# Point defects in crystals that contain zirconium, with computed outward shift of the neighbours, defect formation energy, density of states near the Fermi level and maximum shift of a host atom

The table below lists the outward shift of the neighbours, defect formation energy, density of states near the Fermi level and maximum shift of a host atom of 8 point defects in crystals that contain zirconium, as calculated with PBEsol in the unnamed plane-wave code.

```
crystal     crystal structure                                                       defect  mean outward shift of neighbours (Å)  defect formation energy (eV)  DOS within 0.4 eV of the Fermi level (states/eV per atom)  max. shift of a host atom (Å)
ZrHf3Ti2N6               C2/m    N vacancy (next to 3 Hf, 1 Ti and 2 Zr), cell of 23 atoms                                 0.036                          3.28                                                      0.372                          0.093
Zr3Sn                   Fm-3m                          Zr-on-Sn antisite, cell of 32 atoms                                 0.022                          0.31                                                      1.278                          0.034
ZrPtGe2                Pmn2_1                                 Pt vacancy, cell of 31 atoms                                -0.116                          1.70                                                      0.383                          0.221
ZrTaTe2Se2               P2/m                          Zr-on-Se antisite, cell of 24 atoms                                -0.053                          1.76                                                      0.531                          0.221
ZrHfTaSe6                   –  Se vacancy (next to 1 Hf and 2 Zr), sheet, cell of 26 atoms                                 0.358                          2.66                                                      0.396                          0.448
Zr2Ti3                     Cm         Zr vacancy (next to 6 Ti and 6 Zr), cell of 29 atoms                                -0.079                          2.17                                                      1.350                          0.784
Zr3HfC4                 Pm-3m                                 Zr vacancy, cell of 31 atoms                                 0.093                          9.39                                                      0.259                          0.098
ZrTa2C3                 P-3m1                                 Zr vacancy, cell of 23 atoms                                 0.049                          6.41                                                      0.261                          0.074
```

If the crystals are compared pairwise, the one with the higher defect formation energy mostly also has the larger outward shift of the neighbours. An exception to this is found in the Zr vacancy in Zr2Ti3 and the Zr-on-Sn antisite in Zr3Sn. The defect formation energy of the Zr vacancy in Zr2Ti3 is higher (2.17 eV against 0.31 eV), yet its outward shift of the neighbours is smaller, at -0.079 Å compared with 0.022 Å. The outward shift of the neighbours ranges from -0.116 Å for the Pt vacancy in ZrPtGe2 to 0.358 Å for the Se vacancy in ZrHfTaSe6.

Neutral defects are considered, and the energies are referred to the pure elements as the source and sink of atoms.